Calculated maximum shift of a host atom and defect formation energy of gallium interstitials

We calculate the maximum shift of a host atom and defect formation energy of 7 gallium interstitials with MACE-MPA-0+D3(BJ), using MACE, and collect the results in the table below.

| crystal | crystal structure | defect | max. shift of a host atom (Å) | defect formation energy (eV) |
|---|---|---|---|---|
| GaIn3Se3S | P3m1 | Ga interstitial, cell of 33 atoms | 0.217 | 0.35 |
| Ga3InSe3S | P3m1 | Ga interstitial, cell of 33 atoms | 0.226 | 0.52 |
| Al2GaInO6 | R3 | Ga interstitial, cell of 41 atoms | 0.373 | 5.52 |
| Sc2GaInO6 | R3 | Ga interstitial, cell of 41 atoms | 1.708 | 3.37 |
| Ga3InTeSe3 | P3m1 | Ga interstitial, −2.4% biaxial strain in the (0001) plane, cell of 33 atoms | 0.191 | 0.60 |
| Ga2In2Te5S | Cm | Ga interstitial, cell of 31 atoms | 0.828 | 0.41 |
| AlGa2Sb3 | P3m1 | Ga interstitial, cell of 25 atoms | 0.161 | 1.12 |

We find no clear connection between the defect formation energy and the maximum shift of a host atom of these crystals. The mean defect formation energy is 0.43 eV among the 3 crystals that contain sulfur and 2.65 eV among the others. With 5.52 eV, the Ga interstitial in Al2GaInO6 tops the table in defect formation energy, and the Ga interstitial in GaIn3Se3S comes last with 0.35 eV.